The table below gives the density and mean nearest-neighbour distance of 9 crystals of space group Cm that contain tellurium, calculated with LDA in CP2K.

| crystal | density (g/cm³) | mean nearest-neighbour distance (Å) |
|---|---|---|
| AlGa2In3Te6 | 6.655 | 2.9120 |
| GeSnSb4Te5S3 | 5.997 | 2.7692 |
| MgCdTeS | 4.431 | 2.5482 |
| Sc4Te3Se3 | 5.789 | 2.7502 |
| Bi2TeSe2 | 7.837 | 2.9138 |
| Ge2BiSbTe4Se | 6.644 | 2.7797 |
| Cd6Te5Se | 5.922 | 2.7342 |
| Zn4TeSe3 | 5.610 | 2.4442 |
| Ge2Bi2Te3S2 | 6.649 | 2.6458 |

At 7.837 g/cm³, the density of Bi2TeSe2 exceeds that of every other entry, and at 4.431 g/cm³, the density of MgCdTeS is below all the rest. The mean nearest-neighbour distance and the density broadly rise together: entries whose mean nearest-neighbour distance is larger mostly have a density that is higher too. GeSnSb4Te5S3 and Ge2Bi2Te3S2 illustrate an exception: the mean nearest-neighbour distance of GeSnSb4Te5S3 (2.7692 Å) is larger than that of Ge2Bi2Te3S2 (2.6458 Å), but the density of GeSnSb4Te5S3 (5.997 g/cm³) is lower than that of Ge2Bi2Te3S2 (6.649 g/cm³). If the table is divided according to whether the crystals contain bismuth, the 3 that do have a mean density of 7.043 g/cm³ and the rest 5.734 g/cm³.

It is usual for LDA to underestimate volumes slightly, so the densities given here are likely to be a little high.